## Substitution energy, distance to the site's neighbours and change in volume per atom of point defects in crystals that contain tellurium

For 11 point defects in crystals that contain tellurium the substitution energy, distance to the site's neighbours and change in volume per atom were computed with r2SCAN+D3(BJ), using the unnamed plane-wave code, and the results are listed below.

```
crystal       crystal structure                      defect  substitution energy (eV)  mean distance to neighbours (Å)  change in volume (%)
TiTe2                 CdI2 type  In-doped, cell of 27 atoms                     2.323                            2.920                  2.79
Sb8Te3                     C2/m   I-doped, cell of 33 atoms                     0.148                            3.314                  0.77
InSb3Te6                    R3m  As-doped, cell of 40 atoms                     0.569                            2.745                 -1.50
Bi2Te2S                    R-3m  Br-doped, cell of 35 atoms                    -0.231                            3.092                  0.42
In3Te4                     R-3m  Al-doped, cell of 28 atoms                     0.176                            2.877                 -1.05
Ga3In3Te4Se2                 Cm  As-doped, cell of 36 atoms                     1.154                            2.543                 -2.58
MoTeSe                    P-6m2  Bi-doped, cell of 24 atoms                     1.392                            2.863                  0.07
As2Te3                     C2/m  Al-doped, cell of 30 atoms                    -0.790                            2.701                  0.24
Bi2Sb4Te9                    Cm  Br-doped, cell of 30 atoms                    -0.332                            3.262                  0.38
PtTe2                 CdI2 type  Bi-doped, cell of 27 atoms                     0.003                            2.784                  0.29
Bi3Te2S                   P-3m1   I-doped, cell of 36 atoms                     0.180                            3.242                  2.92
```

At the top end of the substitution energy column sits In-doped TiTe2 with 2.323 eV. At the bottom end sits Al-doped As2Te3 with -0.790 eV. The distance to the site's neighbours does not say much about the substitution energy here. The two do not follow any clear pattern.

The energies given are for neutral defects, taking the pure elements as the source and sink of atoms.